## On the effective electron mass, density and band gap of crystals that contain scandium

Here we turn to 18 crystals that contain scandium. Their effective electron mass, density and band gap, as listed in the table, come from calculations with LDA performed in VASP 6.6.1. As for the mean atomic mass, it follows from the formula alone and is not a product of the calculations.

| crystal | electron mass (mₑ) | density (g/cm³) | band gap (eV) | mean atomic mass (u) |
|---|---|---|---|---|
| ScAlGa2N4 (Pm) | 0.28 | 4.806 | 2.81 | 33 |
| Sc4GaCuO8 (F-43m) | 0.32 | 4.611 | 0.36 | 32 |
| LuScAs2O8 (I-4m2) | 0.48 | 5.838 | 3.74 | 41 |
| LaSc2BiO6 (P-3m1) | 0.52 | 6.199 | 1.37 | 53 |
| Sc3Al2InN6 (C2/m) | 0.44 | 5.219 | 1.21 | 32 |
| Lu2ScGaS6 (P-6m2) | 0.33 | 5.029 | 0.61 | 66 |
| YScInN3 (C2/m) | 0.29 | 6.455 | 0.89 | 48 |
| YScB2O6 (R-3) | 1.46 | 3.966 | 4.58 | 25 |
| LaScAl2O6 (Imm2) | 1.59 | 5.564 | 3.67 | 33 |
| Sc2Cd3SiO8 (Cm) | 0.30 | 5.644 | 1.16 | 42 |
| Sc2TaNbO8 (P2) | 1.92 | 6.028 | 3.72 | 41 |
| La2YScO6 (Cm) | 1.56 | 6.185 | 3.43 | 51 |
| Y2Sc6AlInN10 (P1) | 0.28 | 5.285 | 0.36 | 36 |
| ScInCdO4 (R3m) | 0.25 | 5.987 | 1.31 | 48 |
| LaMgScO4 (I4mm) | 0.61 | 5.498 | 2.65 | 39 |
| Y2ScGaN4 (R-3m) | 0.30 | 6.037 | 0.44 | 44 |
| ScZnGaO4 (R3m) | 0.35 | 5.289 | 2.49 | 35 |
| ScGaO3 (R32) | 0.49 | 5.199 | 4.02 | 33 |

No crystal in the table exceeds YScInN3 in density (6.455 g/cm³), and none falls below YScB2O6 (3.966 g/cm³). The table shows a general tendency for the mean atomic mass to rise with the density, even if individual crystals depart from it. A comparison of LuScAs2O8 with Lu2ScGaS6 runs the other way. With 5.838 g/cm³ against 5.029 g/cm³, the density of LuScAs2O8 is higher, while its mean atomic mass, 41 u against 66 u, is lower. Of the two, Lu2ScGaS6 has both the heavier atoms and the lower density. The volume per atom resolves this: 21.692 Å³ for Lu2ScGaS6, 11.799 Å³ for LuScAs2O8. With density defined as mass over volume per atom, the larger room per atom in Lu2ScGaS6 accounts for the difference. Some of the crystals considered here exist only on paper. The calculations say nothing about whether each can be made.